### Crystals that contain magnesium: calculated minimum direct gaps

The minimum direct gaps of 9 crystals that contain magnesium were determined by PBE+D3 calculations in GPAW and are presented below. All calculations were performed on structures previously relaxed at the PBEsol level. Values of the mean atomic mass follow from the formula of each crystal and are not calculation results.

| crystal | structure | mean atomic mass (u) | minimum direct gap (eV) |
|---|---|---|---|
| CaMgC2O6 | R-3 | 18 | 5.511 |
| MgO | rock salt | 20 | 4.784 |
| Mg4PNCl2 | I-4m2 | 27 | 1.834 |
| MgZn5O6 | R3 | 37 | 1.201 |
| LaLuMgO4 | I4mm | 57 | 3.061 |
| MgZnSe2 | R3m | 62 | 1.673 |
| LaLuMgS4 | I4mm | 67 | 2.091 |
| MgTe2 | Pa-3 | 93 | 1.058 |
| LaLuMgSe4 | I4mm | 93 | 1.571 |

In general, the minimum direct gap is smaller where the mean atomic mass is higher, although the relation is not strict. This tendency is not without exceptions. Although LaLuMgS4 has the higher mean atomic mass (67 u against 37 u for MgZn5O6), its minimum direct gap of 2.091 eV is larger than that of MgZn5O6, 1.201 eV.

A comparable exception arises for LaLuMgO4 and Mg4PNCl2. The higher mean atomic mass belongs to LaLuMgO4 (57 u, compared with 27 u for Mg4PNCl2), but the minimum direct gap of LaLuMgO4, 3.061 eV, is larger than that of Mg4PNCl2, 1.834 eV. Descending one group of the periodic table, as in LaLuMgO4 3.061 eV, LaLuMgS4 2.091 eV, LaLuMgSe4 1.571 eV, the minimum direct gap falls monotonically. The mean minimum direct gap is 3.639 eV for the 4 crystals that contain oxygen and 1.645 eV for all others.